Calculated change in volume per atom and distance to the site's neighbours of point defects in crystals that contain phosphorus

For 13 point defects in crystals that contain phosphorus, the change in volume per atom and distance to the site's neighbours below were calculated with PBE in the unnamed plane-wave code.

| crystal | crystal structure | defect | change in volume (%) | mean distance to neighbours (Å) |
|---|---|---|---|---|
| AlInBiP | Pm | Se-doped, cell of 32 atoms | -1.145 | 2.74 |
| GaInAsP | Cm | Si-doped, cell of 36 atoms | -0.891 | 2.34 |
| Zr2As3P | Pm | 25% Hf | -0.381 | 2.82 |
| NaZnP | P4/nmm | Ga-doped, +3% biaxial strain in the (001) plane, cell of 24 atoms | -0.313 | 2.51 |
| AlGa3As2P2 | Cm | Zn-doped, cell of 32 atoms | -0.204 | 2.41 |
| BeCdSn2P4 | I-4 | In-doped, cell of 32 atoms | -0.157 | 2.56 |
| BP | I-4m2 | Be-doped, +1.5% biaxial strain in the (001) plane, cell of 32 atoms | 0.577 | 2.07 |
| GaIn2P3 | Imm2 | Sn-doped, cell of 30 atoms | 1.051 | 2.60 |
| AlInP2 | R3m | 3.12% Te | 1.227 | 2.71 |
| Al5As3P2 | R3m | Sn-doped, cell of 30 atoms | 1.901 | 2.62 |
| In3AsP2 | P3m1 | Se-doped, cell of 24 atoms | 2.625 | 2.78 |
| In4As3P | Cmm2 | 16.7% Sn | 3.006 | 2.81 |
| InCuPI | I2_12_12_1 | 25% Zn | 3.058 | 2.34 |

The change in volume per atom ranges from -1.145 % for Se-doped AlInBiP to 3.058 % for InCuPI with 25% Zn. No clear link between distance to the site's neighbours and change in volume per atom appears in these data. Zr2As3P with 25% Hf and In4As3P with 16.7% Sn have nearly the same distance to the site's neighbours (2.82 Å and 2.81 Å), but their change in volume per atom differs clearly: -0.381 % against 3.006 %.